In this exercise we look at 10 crystals of three elements. For each one, the Fermi velocity and formation energy were calculated with r2SCAN, using the unnamed plane-wave code.

```
crystal                mean Fermi velocity (×10⁵ m/s)  formation energy (eV/atom)
ScInP2 (P4/mmm)                                   5.5                     −0.8190
Li2MgBi (P4/mmm)                                  8.9                     −0.3910
NiAgAu2 (F-43m)                                   5.9                      0.1534
ErVC2 (R-3m)                                      4.5                     −0.5109
Ti2CuAg (P3m1)                                    2.0                      0.0971
NiPdSi (half-Heusler)                             7.3                     −0.1439
V2GeC (C2/m)                                      3.3                     −0.4723
ZnSnO2 (P-6m2)                                    5.4                     −0.9117
TaNbP2 (P3m1)                                     2.4                     −0.2156
HfAlW (P-6m2)                                     6.5                      0.1424
```

In this set of crystals, knowing the formation energy tells us little about the Fermi velocity. Of all the crystals listed, NiAgAu2 has the highest formation energy, 0.1534 eV/atom, while ZnSnO2 has the lowest, −0.9117 eV/atom.